**Formation energy and volume per atom across crystals that contain boron**

The table collects WC results from SIESTA 5.4.2 for the formation energy and volume per atom of 14 crystals that contain boron.

```
crystal           formation energy (eV/atom)  volume per atom (Å³)
CrB4 (Pnnm)                          -0.3799                 7.275
VCrB7C (Pm)                          -0.2655                 7.332
NbBO4 (I4_1/amd)                     -2.7472                 8.892
Sr2MgB2O6 (C2/m)                     -2.9586                11.274
BP (zinc blende)                     -0.4609                11.729
Ba2ZnB2O6 (R-3m)                     -2.6675                12.300
TaReB (Fmmm)                         -0.4530                12.365
NbReB (Fmmm)                         -0.4416                12.367
BaZrB2O6 (R-3)                       -3.0513                13.019
AlGa2BP2N2 (Pm)                      -0.4836                13.628
HfB (rock salt)                      -0.4999                13.829
B5Sb4As (R3m)                         0.3115                17.428
InBP2 (R3m)                           0.1298                18.249
Sr2MgB2S6 (C2/m)                     -1.3108                20.835
```

Knowing the volume per atom of a crystal here says little about its formation energy. Ba2ZnB2O6 and TaReB have nearly the same volume per atom (12.300 Å³ and 12.365 Å³), but their formation energy differs clearly (-2.6675 eV/atom against -0.4530 eV/atom).